## Crystals of the CsCl type that contain indium: Fermi velocity, volume per atom and maximum zone-centre phonon frequency without LO shift

We ran PBEsol calculations in GPAW on 9 crystals of the CsCl type that contain indium, and what you see in the table are the resulting Fermi velocity, volume per atom and maximum zone-centre phonon frequency without LO shift.

| crystal | mean Fermi velocity (×10⁵ m/s) | volume per atom (Å³) | max. phonon at Γ, no LO shift (cm⁻¹) |
|---|---|---|---|
| LiIn | 12.38 | 18.62 | 307.10 |
| MgIn | 14.41 | 22.49 | 175.66 |
| HfIn | 3.78 | 21.04 | 149.81 |
| GaIn | 14.47 | 21.74 | 106.47 |
| LaIn | 3.31 | 29.45 | 104.28 |
| InGe | 12.43 | 21.66 | 103.45 |
| BaIn | 4.92 | 36.55 | 94.48 |
| InSn | 13.35 | 25.91 | 89.88 |
| InPb | 13.25 | 27.69 | 79.27 |

If you sort by volume per atom, the maximum zone-centre phonon frequency without LO shift mostly goes down, so a larger volume per atom tends to come with a lower maximum zone-centre phonon frequency without LO shift. If you compare MgIn with InGe, it goes against the trend. MgIn has the larger volume per atom (22.49 Å³ against 21.66 Å³), and still its maximum zone-centre phonon frequency without LO shift (175.66 cm⁻¹) is higher than that of InGe (103.45 cm⁻¹). Likewise for LaIn and InSn: LaIn comes with the larger volume per atom (29.45 Å³ versus 25.91 Å³), and still the maximum zone-centre phonon frequency without LO shift of LaIn is higher than that of InSn, 104.28 cm⁻¹ as opposed to 89.88 cm⁻¹. Among these crystals, LiIn has the highest maximum zone-centre phonon frequency without LO shift, 307.10 cm⁻¹, while InPb has the lowest, 79.27 cm⁻¹. In the series InGe 103.45 cm⁻¹, InSn 89.88 cm⁻¹, InPb 79.27 cm⁻¹, one element is swapped for the next one down its group, and the maximum zone-centre phonon frequency without LO shift decreases at each step.